### How crystals of space group P4/mmm that contain oxygen compare in elastic constant C44 and formation energy

Here we compare 9 crystals of space group P4/mmm that contain oxygen by their elastic constant C44 and formation energy. Every value comes from a PBEsol calculation in VASP.

```
crystal     C44 (GPa)  formation energy (eV/atom)
NaLaSi2O6         183                       −2.85
Sr2ZrTiO6          90                       −3.30
Sr2AlBiO6          85                       −2.28
BaSn2PbO6          85                       −1.88
Ba3Hf2PbO9         83                       −2.91
ZrHfPb2O6          69                       −2.58
Ba2InSbO6          68                       −2.22
Sr2ScTaO6          67                       −3.24
CaHf2PbO6          51                       −2.99
```

No crystal here has a formation energy above that of BaSn2PbO6, −1.88 eV/atom, and none falls below that of Sr2ZrTiO6, −3.30 eV/atom. This set of crystals reveals no clear connection between the elastic constant C44 and the formation energy.